Band gap, formation energy and volume per atom across crystals of space group R3m that contain sulfur

The table below has 12 crystals of space group R3m that contain sulfur in it. The columns are band gap, formation energy and volume per atom. None of it is measured. It all comes from r2SCAN runs in the unnamed plane-wave code.

| crystal | band gap (eV) | formation energy (eV/atom) | volume per atom (Å³) |
|---|---|---|---|
| NiS | 0.00 | -0.4713 | 13.60 |
| Na2V2S3O3 | 0.00 | -1.5346 | 14.62 |
| Al2CS | 1.21 | -0.6236 | 15.43 |
| Zn3BeSeS3 | 2.94 | -0.9843 | 18.92 |
| AgGaS2 | 1.09 | -0.4771 | 19.07 |
| MgBe3Te2S2 | 2.09 | -0.8673 | 20.60 |
| MgZn4SeS4 | 2.22 | -1.0870 | 20.79 |
| Be3HgTe2S2 | 1.18 | -0.5018 | 21.30 |
| Hf4SeS7 | 0.83 | -1.7858 | 23.49 |
| HfTeS | 0.47 | -1.2159 | 27.56 |
| Li3TaSe3S | 3.05 | -1.2282 | 30.01 |
| InCdSbS | 0.00 | -0.4652 | 30.46 |

Now group them. Crystals that contain selenium: 4 of them, mean band gap 2.26 eV. All the others: mean band gap 0.76 eV. The band gap doesn't tell you much about the formation energy here. They aren't related in any clear way.